Table of outward shift of the neighbours and maximum shift of a host atom for point defects in crystals that contain nickel

This table covers 8 point defects in crystals that contain nickel. For each of them it gives the outward shift of the neighbours and maximum shift of a host atom. The values come from PET-OMat-S calculations run in UPET 0.3.1.

| crystal | crystal structure | defect | mean outward shift of neighbours (Å) | max. shift of a host atom (Å) |
|---|---|---|---|---|
| Sc2Ni2Sn | P4/mbm | Sn-on-Ni antisite, cell of 30 atoms | 0.16 | 0.192 |
| Zr2Ni | I4/mcm | Zr-on-Ni antisite, cell of 24 atoms | 0.13 | 0.157 |
| CoNiSi4 | P4/mmm | Si-on-Co antisite, cell of 24 atoms | 0.13 | 0.131 |
| CdNiO2 | R-3m | Cd vacancy, cell of 31 atoms | 0.12 | 0.121 |
| MnNi | CsCl type | Ni-on-Mn antisite, cell of 32 atoms | 0.02 | 0.048 |
| Al5Ni2 | P6_3/mmc | Al vacancy (next to 8 Al and 3 Ni), cell of 27 atoms | -0.02 | 0.142 |
| Sr2NiMoO6 | I4/m | Mo-on-Ni antisite, cell of 40 atoms | -0.05 | 0.149 |
| LuNi4Sn | F-43m | Lu vacancy, cell of 23 atoms | -0.08 | 0.486 |

In this table, the maximum shift of a host atom does not follow the outward shift of the neighbours in any clear way. Sorted by outward shift of the neighbours, the table starts with the Lu vacancy in LuNi4Sn at -0.08 Å. It ends with the Sn-on-Ni antisite in Sc2Ni2Sn at 0.16 Å.